For this report I calculated the mean nearest-neighbour distance and surface energy of 10 films with (11-20) faces with PET-OMAD-S, using UPET 0.3.1, and the results are collected in the table.

| crystal | crystal structure | film | mean nearest-neighbour distance (Å) | surface energy (J/m²) |
|---|---|---|---|---|
| CaAl2SiPb(11-20) | P3m1 | 6.5 Å | 2.66 | 0.68 |
| TaWC(11-20) | P3m1 | 7.7 Å | 2.09 | 3.60 |
| Ga2AsP(11-20) | P3m1 | 5.9 Å | 2.36 | 0.70 |
| ScTlS2(11-20) | P6_3/mmc | 5.7 Å | 2.58 | 0.68 |
| Zn2AsBr(11-20) | R3m | 4.0 Å | 2.37 | 0.19 |
| Mg2ZnTe2S(11-20) | P3m1 | 8.7 Å | 2.52 | 0.19 |
| V2SiC(11-20) | R-3m | 4.3 Å | 2.07 | 2.66 |
| TaNbC2(11-20) | P-6m2 | 7.4 Å | 2.06 | 2.30 |
| GaBP2(11-20) | P3m1 | 7.0 Å | 2.03 | 0.73 |
| LiAlS2(11-20) | R3m | 9.5 Å | 2.22 | 0.39 |

- There is a rough trend in the table. The crystals with a higher surface energy usually have a smaller mean nearest-neighbour distance.
- For CaAl2SiPb(11-20) and Zn2AsBr(11-20), the relation is reversed. The surface energy of CaAl2SiPb(11-20) is higher (0.68 J/m² against 0.19 J/m²), but its mean nearest-neighbour distance is larger (2.66 Å against 2.37 Å).
- The 3 crystals that contain carbon have a mean surface energy of 2.85 J/m², while the others have a mean of 0.51 J/m².